Computed change in volume per atom, maximum atomic spin moment and distance to the site's neighbours of selected point defects in crystals that contain copper

Table contents: change in volume per atom, maximum atomic spin moment and distance to the site's neighbours of 6 point defects in crystals that contain copper, from PBEsol calculations performed with VASP 6.6.1.

```
crystal  crystal structure                      defect  change in volume (%)  max. spin moment of an atom (μB)  mean distance to neighbours (Å)
NiCu9                P-6m2                    11.1% Ag                 5.696                             0.097                             2.65
Cu                     fcc                     6.25% V                 1.932                             1.710                             2.55
NiCu                  R-3m                      25% Au                 7.692                             0.283                             2.54
CuRhO2                R-3m  Mn-doped, cell of 28 atoms                -0.819                             3.598                             2.01
SrCu2O2           I4_1/amd                     12.5% N                 0.510                             0.226                             1.79
InCuO2                R-3m  Co-doped, cell of 28 atoms                 0.165                             1.981                             1.79
```

Crystals with a larger maximum atomic spin moment tend to have a smaller change in volume per atom. Compared with SrCu2O2 with 12.5% N, Cu with 6.25% V has a larger maximum atomic spin moment (1.710 μB against 0.226 μB), while its change in volume per atom is larger (1.932 % against 0.510 %). The largest maximum atomic spin moment is found for Mn-doped CuRhO2, the smallest maximum atomic spin moment for NiCu9 with 11.1% Ag.